## Computed Fermi velocity and density of states at the Fermi level of crystals of three elements

For 6 crystals of three elements, I calculated the Fermi velocity and density of states at the Fermi level with PBE in SIESTA 5.4.2, and the results are in the table below. The crystal structures were relaxed with PBEsol before these calculations.

```
crystal          mean Fermi velocity (×10⁵ m/s)  DOS at the Fermi level (states/eV per atom)
Nb2CS (Imm2)                               3.25                                          0.2
Nb2SeC (Imm2)                              3.61                                          0.2
MgCrO2 (R-3m)                              2.62                                          0.6
MgCoO2 (R-3m)                              1.38                                          0.7
TiCrSe2 (P-3m1)                            2.55                                          0.7
MgCuO2 (R-3m)                              1.32                                          0.9
```

On the whole, the density of states at the Fermi level falls as the Fermi velocity rises in this table. Taking the 3 crystals that contain oxygen, the mean Fermi velocity is 1.77 ×10⁵ m/s, against 3.14 ×10⁵ m/s for the rest.